For 9 manganese-doped crystals we calculated the maximum atomic spin moment and density of states near the Fermi level with PBEsol, running SIESTA 5.4.2, and the results are summarised below.

```
crystal	crystal structure	defect	max. spin moment of an atom (μB)	DOS within 0.4 eV of the Fermi level (states/eV per atom)
Li6ZnCd	R-3m	Mn-doped, cell of 32 atoms	3.924	0.46
In2Pt	antifluorite	Mn-doped, cell of 24 atoms	3.289	0.43
Mo2C	P-31m	Mn-doped, cell of 27 atoms	2.119	0.65
TlNi2S2	I4/mmm	Mn-doped, cell of 25 atoms	1.840	0.87
TiMo3N4	P-6m2	Mn-doped, cell of 32 atoms	2.271	0.44
SrCu2Sb2	Cmme	Mn-doped, cell of 30 atoms	3.543	0.25
TlW6O18	P6mm	Mn-doped, cell of 25 atoms	1.619	0.13
TaC	rock salt	Mn-doped, cell of 32 atoms	2.543	0.36
WGe2	I4/mmm	Mn-doped, cell of 27 atoms	1.548	0.31
```

In this table there is no clear relation between density of states near the Fermi level and maximum atomic spin moment. Of these crystals, Mn-doped TlNi2S2 has the highest density of states near the Fermi level, at 0.87 states/eV per atom, whilst Mn-doped TlW6O18 has the lowest density of states near the Fermi level, at 0.13 states/eV per atom.